Calculated volume per atom, effective hole mass, effective electron mass and minimum direct gap of crystals that contain cadmium

CP2K calculations with PBE+D3 supplied the volume per atom, effective hole mass, effective electron mass and minimum direct gap of the 10 crystals that contain cadmium tabulated below.

```
crystal     structure  volume per atom (Å³)  hole mass (mₑ)  electron mass (mₑ)  minimum direct gap (eV)
Cd4B3SbO10         Cm                 12.64            2.66                1.03                      2.7
CdHgBr4         P-4m2                 33.65            0.83                0.29                      1.7
Zn3Cd5SeS7        R3m                 23.56            0.34                0.13                      1.1
CdS            P6_3mc                 25.33            0.33                0.12                      1.1
ZnCdSn2O6          R3                 12.70            2.53                0.15                      1.1
Zn2CdTe3         P3m1                 30.82            0.18                0.07                      0.8
K4CdAs2          R-3m                 38.84            1.77                0.23                      0.8
ZnCdTe2           R3m                 31.83            0.15                0.06                      0.7
ZnCd4Se5         Imm2                 27.55            0.16                0.06                      0.6
Zn2Cd2Te3S         Cm                 29.18            0.15                0.07                      0.4
```

In most cases, a crystal whose minimum direct gap is larger also has a larger effective electron mass. CdS runs against this tendency: its minimum direct gap of 1.1 eV is larger than that of K4CdAs2 (0.8 eV), yet its effective electron mass, 0.12 mₑ, is smaller than the 0.23 mₑ of K4CdAs2. The minimum direct gap ranges from 0.4 eV for Zn2Cd2Te3S to 2.7 eV for Cd4B3SbO10. Split by whether they contain zinc, the crystals give mean minimum direct gaps of 0.8 eV for the 6 that do and 1.6 eV for the others.